I calculated the net spin moment per atom, degree of spin polarisation near the Fermi level and Fermi velocity of 11 crystals of two elements with PBEsol, using GPAW 26.7.0, and the table lists the results.

```
crystal           net moment per atom (μB)  degree of spin polarisation (%)  mean Fermi velocity (×10⁵ m/s)
CoRh2 (fluorite)                     1.045                              5.5                           2.197
CoRu (P-3m1)                         0.683                              7.0                           3.722
FePt2 (I4/mmm)                       1.191                             20.3                           5.068
CoPb (CsCl type)                     0.481                             23.3                           3.797
FeCo3 (P-6m2)                        1.691                             27.9                           2.579
MnNi3 (P4/mmm)                       0.727                             44.9                           1.934
Fe3Ni (Fm-3m)                        2.108                             59.8                           2.060
NiAg (P3m1)                          0.265                             65.8                           2.545
FeAg (CsCl type)                     1.415                             74.4                           2.692
Co2Pd (Immm)                         1.270                             75.1                           2.911
NiPd (C2/m)                          0.524                             75.9                           2.392
```

Of the crystals listed, FePt2 has the highest Fermi velocity, 5.068 ×10⁵ m/s, and MnNi3 the lowest, 1.934 ×10⁵ m/s. The degree of spin polarisation near the Fermi level does not follow the Fermi velocity in any clear way here. A mean Fermi velocity of 2.233 ×10⁵ m/s for the 4 crystals that contain nickel stands against a mean of 3.281 ×10⁵ m/s for all others.